For 16 crystals of space group C2/m that contain lead, the density, volume per atom and band gap were calculated with r2SCAN, using VASP, and are listed in the table. Mean atomic masses are derived from the formulas and are not outputs of the calculations.

```
crystal       mean atomic mass (u)  density (g/cm³)  volume per atom (Å³)  band gap (eV)
Ti4Pb2O9F2                   46.34              6.2                 12.48          2.722
Mg3Zn2Pb3S8                  67.61              5.4                 20.95          1.283
Pb4Te3Se                    161.32              8.0                 33.44          0.994
Cd4PbS5                      81.71              6.3                 21.48          0.981
Pb3Te2Se                    159.30              8.0                 33.01          0.914
Pb4TeSeS2                   137.44              7.8                 29.26          0.802
SnPb3Te4                    156.34              7.6                 34.26          0.783
Pb4SeS3                     125.49              7.6                 27.33          0.696
Pb10SeS9                    121.98              7.5                 26.93          0.686
CdPb4Te5                    157.92              7.8                 33.47          0.562
Cd2Pb3Te2Se3                133.85              7.7                 29.00          0.479
SnPb3Se4                    132.02              7.6                 28.94          0.350
Sn2Pb3Se2S3                 111.31              6.9                 26.97          0.208
Si3Pb                        72.86              5.0                 24.17          0.000
BaHgPb                      181.71              9.0                 33.42          0.000
BaGe2Pb                     122.45              7.1                 28.53          0.000
```

In this table, the volume per atom and the band gap show no clear relation to each other.